In this example we look at 7 crystals that contain sulfur. For each of them the table gives the elastic constant C44, maximum zone-centre phonon frequency without LO shift and shear modulus, all calculated with PBEsol using VASP.

```
crystal	C44 (GPa)	max. phonon at Γ, no LO shift (cm⁻¹)	shear modulus (GPa)
ZnAgPS4 (I-4)	24	526.1	17.7
Mg6TeS5 (P3m1)	13	401.1	16.0
MgZn4S5 (I-4)	42	359.6	29.7
Mg2Hg2SeS3 (P3m1)	14	343.2	15.6
Zn3HgTe2S2 (P3m1)	15	309.6	19.4
Cd2TeS (R3m)	13	258.4	15.0
GeS (R3m)	55	159.6	38.6
```

For these crystals, the maximum zone-centre phonon frequency without LO shift varies without any clear link to the elastic constant C44. If we separate the crystals that contain zinc from the others, we find a mean maximum zone-centre phonon frequency without LO shift of 398.4 cm⁻¹ for these 3 and 290.6 cm⁻¹ for the remaining ones. Of all the crystals listed, ZnAgPS4 has the highest maximum zone-centre phonon frequency without LO shift (526.1 cm⁻¹) and GeS the lowest (159.6 cm⁻¹).